The 12 crystals that contain boron below are listed with their mean nearest-neighbour distance and formation energy, computed by PBEsol in VASP. The column of mean atomic mass is obtained directly from the composition.

```
crystal,mean nearest-neighbour distance (Å),mean atomic mass (u),formation energy (eV/atom)
LuIr3B2 (P6/mmm),2.35,128.88,-0.695
Ga3In2BSb6 (Pmm2),2.56,98.35,0.055
Al2InBSb4 (P3m1),2.55,83.33,0.202
AlInB2Sb4 (P-4m2),2.44,81.31,0.358
Al2InBSb2As2 (Pmm2),2.39,71.62,0.037
Ta3B3N8 (P-6),1.69,49.10,-0.671
Ga2InBN4 (Pm),1.78,40.14,-0.365
AlGaFe4B4 (Cmmm),1.99,36.33,-0.388
GaBP2 (Cm),2.06,35.62,-0.291
Ga2BC2 (I4/mmm),1.69,34.86,0.704
Al2MoB2 (Imm2),2.02,34.31,0.023
B4As2PN (R3m),1.86,29.76,-0.011
```

Crystals with a higher mean atomic mass tend to have a larger mean nearest-neighbour distance. The trend does not hold for Ta3B3N8 relative to Al2MoB2: mean atomic mass 49.10 u against 34.31 u, mean nearest-neighbour distance 1.69 Å against 2.02 Å. The crystal with the higher mean atomic mass thus has the smaller mean nearest-neighbour distance.